### Crystals of space group P-3m1: elastic constant C33, Poisson's ratio and c-axis phonon-limited resistivity at 300 K

The table lists the elastic constant C33, Poisson's ratio and c-axis phonon-limited resistivity at 300 K of 10 crystals of space group P-3m1, all calculated with PBEsol in the unnamed code.

| crystal | C33 (GPa) | Poisson's ratio | c-axis phonon-limited resistivity at 300 K (μΩ cm) |
|---|---|---|---|
| HfNbC2 | 651.9 | 0.25 | 72 |
| Sc3Sb2S | 127.8 | 0.26 | 68 |
| TiMo3N4 | 776.4 | 0.24 | 51 |
| TaMo3N4 | 793.8 | 0.24 | 50 |
| Zr2VC3 | 482.5 | 0.22 | 48 |
| Al2CuRu3 | 447.3 | 0.30 | 33 |
| AuRhSn2 | 241.6 | 0.36 | 23 |
| CuAgGe2 | 159.6 | 0.37 | 21 |
| In3Rh2 | 243.9 | 0.34 | 18 |
| Ti2TaC2N | 548.1 | 0.21 | 16 |

Where the Poisson's ratio is higher, the elastic constant C33 tends to be lower. Compare TaMo3N4 and Ti2TaC2N. The Poisson's ratio of TaMo3N4 is higher, 0.24 against 0.21, but its elastic constant C33 is higher: 793.8 GPa against 548.1 GPa. Splitting the table, we find a mean Poisson's ratio of 0.23 among the 3 crystals that contain carbon and 0.30 among the remaining ones. CuAgGe2 has the highest Poisson's ratio in the table, 0.37, and Ti2TaC2N has the lowest Poisson's ratio, 0.21.